## Computed layer spacing, mean nearest-neighbour distance, energy above the bulk and band gap of sheets that contain zirconium

This memo covers 6 sheets that contain zirconium. For each one the table gives layer spacing, mean nearest-neighbour distance, energy above the bulk and band gap, as calculated with vdW-DF-C09 in SIESTA.

```
crystal,form,layer spacing (Å),mean nearest-neighbour distance (Å),energy above the bulk (J/m²),band gap (eV)
ZrNCl,2 layers,9.14,2.332,0.31,1.74
ZrHf2S6,2 layers,5.71,2.537,0.47,0.93
ZrHf2Se3S3,3 layers,5.93,2.578,0.45,0.49
ZrSeS,3 layers,5.89,2.601,0.46,0.36
ZrHf2Se6,2 layers,6.07,2.669,0.43,0.41
ZrTeSe,2 layers,6.40,2.755,0.45,0.00
```

In most cases a larger layer spacing goes along with a lower energy above the bulk. ZrTeSe and ZrHf2Se6 are a case where it does not hold. ZrTeSe has 6.40 Å for layer spacing and ZrHf2Se6 has 6.07 Å, yet the energy above the bulk of ZrTeSe is higher, at 0.45 J/m² against 0.43 J/m².